Using PBE in the unnamed code, band gap, formation energy and mean nearest-neighbour distance were calculated for 14 crystals of space group Cm, and the table gives the results. Only the formula is needed for the mean atomic mass, so this column is not a calculated result.

| crystal | band gap (eV) | formation energy (eV/atom) | mean atomic mass (u) | mean nearest-neighbour distance (Å) |
|---|---|---|---|---|
| Si2Ge3Sn2C | 0.00 | 0.4021 | 65.44 | 2.29 |
| SiC11 | 2.06 | 0.2957 | 13.35 | 1.57 |
| SiSn11 | 0.00 | 0.0429 | 111.16 | 2.80 |
| AlIn3P2N2 | 0.00 | -0.0536 | 57.68 | 2.17 |
| Al2Ga2AsN3 | 0.00 | -0.4436 | 38.79 | 2.01 |
| ZnCd4Hg3Se8 | 0.00 | -0.4729 | 109.28 | 2.63 |
| Co5Pd3Si8 | 0.00 | -0.5260 | 52.41 | 2.30 |
| Zn3Cd2PbSe6 | 1.23 | -0.5902 | 91.83 | 2.56 |
| Pt3Ir5Si8 | 0.00 | -0.7285 | 110.69 | 2.41 |
| Zn5CdO6 | 0.46 | -1.3322 | 44.61 | 2.01 |
| MgZn2O3 | 1.43 | -1.8243 | 33.84 | 1.99 |
| HfCdO3 | 2.06 | -2.3730 | 67.78 | 2.11 |
| TaNbAl2O8 | 3.20 | -2.6567 | 37.98 | 1.84 |
| La2TaPO8 | 2.50 | -2.8363 | 51.48 | 1.91 |

A tendency is clear: where the formation energy is higher, the band gap is mostly smaller. Compare SiC11 with Pt3Ir5Si8: SiC11 has the higher formation energy, 0.2957 eV/atom against -0.7285 eV/atom, and still its band gap (2.06 eV) is larger than that of Pt3Ir5Si8 (0.00 eV). Taking the 5 crystals that contain oxygen as one group, their mean formation energy is -2.2045 eV/atom, against -0.2305 eV/atom for the rest. The formation energy is highest for Si2Ge3Sn2C (0.4021 eV/atom) and lowest for La2TaPO8 (-2.8363 eV/atom). Band gaps calculated with PBE are usually smaller than measured ones.